Below are 20 crystals of space group I-4 with their density, volume per atom and band gap. All values are calculated: PBE, run in VASP.

| crystal | density (g/cm³) | volume per atom (Å³) | band gap (eV) |
|---|---|---|---|
| SiCO4 | 2.66 | 10.8 | 6.876 |
| TiZnCu2S4 | 3.96 | 19.3 | 0.692 |
| Al2GaBN4 | 4.13 | 9.6 | 3.120 |
| Mg2SiSnN4 | 4.18 | 12.5 | 2.018 |
| KIn2AgSe4 | 4.46 | 32.2 | 0.544 |
| ZrTiSi2O8 | 4.66 | 9.6 | 2.420 |
| MgZnSiSnN4 | 4.94 | 12.3 | 1.625 |
| In2CdSe4 | 5.13 | 30.4 | 0.955 |
| VInCd2As4 | 5.26 | 27.2 | 0.000 |
| LaScNb2O8 | 5.39 | 12.8 | 3.464 |
| GaInCu2Se4 | 5.41 | 24.1 | 0.000 |
| BaCaTiSnO6 | 5.57 | 13.1 | 2.672 |
| Ba2WTeO8 | 5.58 | 17.7 | 2.955 |
| MgCu2PbTe4 | 5.69 | 31.7 | 0.000 |
| ZnCd2HgTe4 | 6.01 | 34.6 | 0.277 |
| InTlCu2Se4 | 6.06 | 26.1 | 0.000 |
| BaNiSnTe4 | 6.08 | 32.2 | 0.000 |
| YTaSi2O8 | 6.17 | 10.2 | 3.362 |
| LaScTaNbO8 | 6.34 | 12.8 | 3.588 |
| KLaZrHfO6 | 6.46 | 14.0 | 3.814 |

I split the table: 3 crystals contain cadmium, with a mean volume per atom of 30.7 Å³. The rest have a mean of 17.7 Å³. A larger band gap tends to go with a smaller volume per atom, though not in every case. KLaZrHfO6 and ZrTiSi2O8 go against this. KLaZrHfO6 has the larger band gap (3.814 eV against 2.420 eV), yet its volume per atom is larger: 14.0 Å³ against 9.6 Å³.